The table gives formation energy and mean nearest-neighbour distance for 10 crystals of three elements, calculated with PBE in the unnamed plane-wave code.

\begin{tabular}{lrr}
\hline
crystal & formation energy (eV/atom) & mean nearest-neighbour distance (Å) \\
\hline
BiPO5 (Cc) & -1.4111 & 1.614 \\
Hf3TiO8 (P-4m2) & -3.2488 & 2.027 \\
ZrTi5N6 (C2/m) & -1.6851 & 2.122 \\
NbV2C3 (P-3m1) & -0.4969 & 2.123 \\
CaMnF4 (I4/mcm) & -3.1024 & 2.135 \\
LuNbSi2 (Pmc2\_1) & -0.6515 & 2.574 \\
Al5GaAs6 (C2/m) & -0.1963 & 2.646 \\
Ni3Ag3Sn2 (P-4m2) & 0.0158 & 2.710 \\
Pr2Ni2I (P6\_3/mmc) & -0.7430 & 2.839 \\
Lu3Sc5S (P-62m) & -0.3720 & 2.955 \\
\hline
\end{tabular}

Where the mean nearest-neighbour distance is larger, the formation energy is mostly higher too. An exception is CaMnF4. Its mean nearest-neighbour distance, 2.135 Å, is larger than that of BiPO5, 1.614 Å, but its formation energy, -3.1024 eV/atom, is lower than the -1.4111 eV/atom of BiPO5. With mean nearest-neighbour distance 2.123 Å for NbV2C3 and 2.135 Å for CaMnF4, the two are close, yet their formation energies differ clearly: -0.4969 eV/atom against -3.1024 eV/atom.